A table of Fermi velocity and density of states near the Fermi level for crystals of the CsCl type

In this example, Elk 10.4.9 and AM05 were used to calculate the Fermi velocity and density of states near the Fermi level for 13 crystals of the CsCl type, and the results are collected in the table below. Before these calculations, the crystal structures had been relaxed with PBEsol. Unlike the other columns, the mean atomic mass comes from the formula alone, not from the calculations.

| crystal | mean Fermi velocity (×10⁵ m/s) | DOS within 0.2 eV of the Fermi level (states/eV per atom) | mean atomic mass (u) |
|---|---|---|---|
| FePd | 2.67 | 1.54 | 81.13 |
| ZrIn | 3.20 | 1.29 | 103.02 |
| NbRu | 3.31 | 1.53 | 96.99 |
| TaRu | 3.34 | 1.47 | 141.01 |
| ScZn | 3.38 | 0.96 | 55.17 |
| HfMn | 3.52 | 1.23 | 116.71 |
| HfIn | 3.80 | 1.24 | 146.66 |
| HfAu | 4.04 | 1.19 | 187.73 |
| WSi | 4.61 | 1.07 | 105.96 |
| AlRu | 5.66 | 0.78 | 64.03 |
| TaNb | 5.72 | 1.40 | 136.93 |
| WMo | 6.41 | 0.52 | 139.90 |
| HfRu | 7.37 | 0.23 | 139.78 |

The highest density of states near the Fermi level belongs to FePd, at 1.54 states/eV per atom. At the other end sits HfRu, whose density of states near the Fermi level of 0.23 states/eV per atom is the lowest in the table. As a general pattern, the Fermi velocity tends to be lower where the density of states near the Fermi level is higher. Some crystals may not follow it. Looking closely, TaNb and ScZn do not fit the pattern. The density of states near the Fermi level is 1.40 states/eV per atom for TaNb and 0.96 states/eV per atom for ScZn, while the Fermi velocity is 5.72 ×10⁵ m/s for TaNb and 3.38 ×10⁵ m/s for ScZn, so the Fermi velocity of TaNb is higher.